# Calculated formation energy and volume per atom of crystals that contain selenium

The formation energy and volume per atom of 12 crystals that contain selenium in this table come from PBEsol calculations in Quantum ESPRESSO.

| crystal | structure | formation energy (eV/atom) | volume per atom (Å³) |
|---|---|---|---|
| MgCu2GeSe4 | I-4 | −0.455 | 22.24 |
| Cu6SeS5 | Cm | −0.223 | 16.60 |
| La2AlGaSe6 | P4/mmm | −1.022 | 23.60 |
| LiCuAg2Se2 | P-6m2 | −0.259 | 16.31 |
| Zn6Te5Se | P-3m1 | −0.192 | 21.86 |
| In5CuSe8 | P-42m | −0.467 | 27.10 |
| La2CuAuSe4 | Pma2 | −1.297 | 23.33 |
| CdPbSe2 | Pmn2_1 | −0.458 | 26.26 |
| SrHfSb2Se2 | P4mm | −0.966 | 25.01 |
| Cd6SeS5 | P-3m1 | −0.549 | 20.08 |
| Zr8TeSe3N8 | Imm2 | −1.714 | 15.29 |
| Mg2Hg2SeS3 | P3m1 | −0.772 | 24.81 |

In this table the formation energy and the volume per atom show no clear relation.